Calculated maximum atomic spin moment and density of states near the Fermi level for films that contain nickel

Entries: 10 films that contain nickel. Columns: maximum atomic spin moment and density of states near the Fermi level, as calculated with AM05 in SIESTA 5.4.2. These calculations use structures previously relaxed with PBEsol.

```
crystal,crystal structure,film,max. spin moment of an atom (μB),DOS within 0.2 eV of the Fermi level (states/eV per atom)
MnInNi2(110),Heusler,4.2 Å,3.820,0.704
MnFeCo2Ni2Pt2(110),–,"8 Å, Fe at the surface",3.053,1.062
FeCo2Ni3(110),P4mm,6.9 Å,2.999,1.270
Fe4Ni(100),C2/m,5.7 Å,2.953,1.093
FeNi(110),P4/mmm,5.2 Å,2.943,1.010
Fe5Ni(010),Cmmm,7.8 Å,2.756,1.073
CoNi(10-10),R-3m,4.2 Å,1.845,1.429
CoNiRh2(100),–,"8 Å, Ni at the surface",1.812,1.593
NiPt(11-20),WC type,6.7 Å,0.820,1.714
NiCu(10-10),R-3m,3.6 Å,0.592,1.395
```

NiPt(11-20) has the highest density of states near the Fermi level (1.714 states/eV per atom), MnInNi2(110) the lowest (0.704 states/eV per atom). The maximum atomic spin moment tends to fall as the density of states near the Fermi level rises, with some exceptions.

Not every pair follows this. For FeCo2Ni3(110) the density of states near the Fermi level is 1.270 states/eV per atom, for FeNi(110) it is 1.010 states/eV per atom, yet the maximum atomic spin moment of FeCo2Ni3(110), at 2.999 μB, is larger than the 2.943 μB of FeNi(110). Mean density of states near the Fermi level: 1.102 states/eV per atom for the 5 crystals that contain iron, 1.367 states/eV per atom for the rest.